## Computed band gaps for crystals that contain oxygen

This table holds band gaps for 13 crystals that contain oxygen. The calculations used AM05 as implemented in VASP. Before the calculations, the structures were relaxed with PBEsol. Mean atomic masses come from the formulas, not from the calculations.

| crystal | structure | band gap (eV) | mean atomic mass (u) |
|---|---|---|---|
| Na6WSnO8 | P2 | 2.56 | 35.5 |
| Ba3SrTa2O9 | P-3m1 | 3.46 | 67.0 |
| SiO2 | P3_121 | 5.78 | 20.0 |
| Ta2FeRuPb4O12 | I4/mmm | 0.00 | 77.0 |
| HfVO4 | I-4m2 | 0.00 | 48.9 |
| YTlAgAuO4 | P-6m2 | 0.00 | 82.8 |
| Ba2Ga2HgO6 | R-3m | 0.70 | 64.6 |
| SnSiO4 | Cmmm | 2.13 | 35.1 |
| Hf2SiPbO8 | P3m1 | 1.27 | 60.0 |
| Ba2CuO3 | Immm | 0.00 | 64.4 |
| KLaTi2O6 | I-42m | 1.93 | 37.0 |
| Ga3PO7 | R3m | 3.49 | 32.0 |
| GeSnO4 | P2_1/c | 1.02 | 42.6 |

The 3 crystals that contain silicon have a mean band gap of 3.06 eV. For the others, the mean is 1.32 eV. The mean atomic mass and the band gap mostly run against each other: a higher mean atomic mass usually means a smaller band gap. Ba3SrTa2O9 and GeSnO4 break the trend. With 67.0 u, the mean atomic mass of Ba3SrTa2O9 is higher than the 42.6 u of GeSnO4. The band gap of Ba3SrTa2O9 is larger, though: 3.46 eV against 1.02 eV. The same holds for Ba2Ga2HgO6 and HfVO4. Ba2Ga2HgO6 has a higher mean atomic mass than HfVO4 (64.6 u and 48.9 u). Its band gap, however, is larger (0.70 eV and 0.00 eV).